For 9 crystals of space group P-62m, the formation energy, volume per atom and density were calculated with PBE using Quantum ESPRESSO 7.5, and the results are collected in the following table.

```
crystal,formation energy (eV/atom),volume per atom (Å³),density (g/cm³)
NbMnB,-0.5993,11.138,7.9
RuWSi,-0.2229,14.195,12.2
Pd2Ge,-0.5281,15.419,10.2
NbWSi,-0.4437,15.548,10.9
Ga6Si2B,0.3328,16.520,5.4
LiS,-0.9210,16.988,1.9
CaAgP,-0.7838,20.122,4.9
Y10Si3Ge3,-0.7855,24.933,5.0
LaMgTl,-0.3782,28.951,7.0
```

Among all entries, the highest density is found for RuWSi and the lowest density for LiS, with values of 12.2 g/cm³ and 1.9 g/cm³ respectively. Sorting the crystals by density reveals a general tendency for the volume per atom to be smaller where the density is higher. Comparing LaMgTl with LiS shows a departure from the tendency: LaMgTl has the higher density (7.0 g/cm³ versus 1.9 g/cm³) but the larger volume per atom (28.951 Å³ versus 16.988 Å³). Density is the mean atomic mass divided by the volume per atom. For LaMgTl the volume per atom is larger than for LiS, but the mean atomic mass is larger still in proportion, 123 u against 20 u. This is why LaMgTl is the denser crystal.